# Density and mean nearest-neighbour distance of crystals of space group Fd-3m that contain oxygen

Using UPET at the PET-OMAD-S level, we obtain the density and mean nearest-neighbour distance for 16 crystals of space group Fd-3m that contain oxygen. The table below summarizes them. The mean atomic mass does not come from the calculations. It follows directly from the formula.

```
crystal   density (g/cm³)  mean nearest-neighbour distance (Å)  mean atomic mass (u)
Hg2Pt2O7           11.461                                 2.03                    82
La2Pt2O7            8.811                                 2.11                    71
Nb2Pb2O7            7.727                                 2.09                    65
Y2Hf2O7             7.662                                 2.11                    59
RbOs2O6             7.223                                 2.04                    62
CsW2O6              7.151                                 2.08                    66
AgRuO3              6.891                                 2.03                    51
AlTlO2              6.813                                 2.13                    66
La2Sn2O7            6.744                                 2.14                    57
KOs2O6              6.662                                 2.04                    57
RbW2O6              6.619                                 2.07                    61
NaOs2O6             6.503                                 2.03                    55
Y2Zr2O7             5.535                                 2.12                    43
CsAlO2              4.763                                 2.16                    48
GeO2                2.773                                 1.72                    35
TiO2                1.835                                 1.80                    27
```

For the density, Hg2Pt2O7 marks the upper end of the table at 11.461 g/cm³, and TiO2 marks the lower end at 1.835 g/cm³. The density and the mean atomic mass largely move together: where the density is higher, the mean atomic mass is usually higher too. One exception concerns Y2Hf2O7 and AlTlO2: Y2Hf2O7 has the higher density, 7.662 g/cm³ compared with 6.813 g/cm³, but its mean atomic mass, 59 u, is lower than the 66 u of AlTlO2. What makes AlTlO2 less dense than Y2Hf2O7, in spite of its heavier atoms, is the volume per atom. It amounts to 16.05 Å³ for AlTlO2 and to 12.74 Å³ for Y2Hf2O7. In the series NaOs2O6 6.503 g/cm³, KOs2O6 6.662 g/cm³, RbOs2O6 7.223 g/cm³, one element descends its group and the density climbs with every substitution.